This section turns to 7 sheets that contain sulfur, whose interlayer binding energy and layer spacing were computed with PBE+D3(BJ) as implemented in the unnamed code and are listed in the table that follows.

| crystal | form | binding energy of the two layers (J/m²) | layer spacing (Å) |
|---|---|---|---|
| GeSeS | parallel, Se over Ge | 0.321 | 5.9857 |
| WS2 | turned 180°, S over a hollow | 0.488 | 6.1418 |
| SnS2 | parallel, S over a deeper S | 0.305 | 5.8255 |
| MnS2 | parallel, S over S | 0.254 | 6.1343 |
| GaInTeS | parallel, S over Ga | 0.301 | 8.1365 |
| WSeS | parallel, S over Se | 0.370 | 6.8365 |
| TaS2 | turned 180°, S over S | 0.365 | 6.4853 |

In this table, the interlayer binding energy and the layer spacing do not appear to be related in any clear way. The highest interlayer binding energy in the table is found for WS2, namely 0.488 J/m², and the lowest for MnS2, namely 0.254 J/m². Although the interlayer binding energy of SnS2 (0.305 J/m²) is almost identical to that of GaInTeS (0.301 J/m²), the two differ markedly in layer spacing, with 5.8255 Å against 8.1365 Å.